Calculations with PBEsol in VASP 6.6.1 were carried out for 11 crystals that contain sulfur. The table gives the resulting formation energy, mean nearest-neighbour distance and density.

| crystal | structure | formation energy (eV/atom) | mean nearest-neighbour distance (Å) | density (g/cm³) |
|---|---|---|---|---|
| V2SiAs2S2 | P-6m2 | -0.1282 | 2.377 | 4.71 |
| CdSn4S5 | I-4m2 | -0.2160 | 2.689 | 4.14 |
| Cd4HgTe4S | Imm2 | -0.3427 | 2.699 | 6.14 |
| FeCo8Se6S2 | I4/mmm | -0.3879 | 2.216 | 7.06 |
| Pb4TeSeS2 | Pmmm | -0.4535 | 3.019 | 8.02 |
| Zn6SeS5 | C2/m | -0.5156 | 2.481 | 5.38 |
| SnPb4S5 | R-3m | -0.5310 | 2.927 | 7.28 |
| Ti3SnS8 | P-4 | -0.8514 | 2.273 | 2.90 |
| LuScB2S6 | R-3 | -1.1171 | 1.974 | 3.68 |
| Ba3AsPS8 | P3m1 | -1.2187 | 2.327 | 3.93 |
| Lu4MgHgS8 | F-43m | -1.7433 | 2.546 | 6.02 |

In most cases, a crystal with a larger mean nearest-neighbour distance also has a higher density. Comparing CdSn4S5 with FeCo8Se6S2 gives a counterexample. The mean nearest-neighbour distance is larger for CdSn4S5 (2.689 Å against 2.216 Å), while the density is lower (4.14 g/cm³ against 7.06 g/cm³).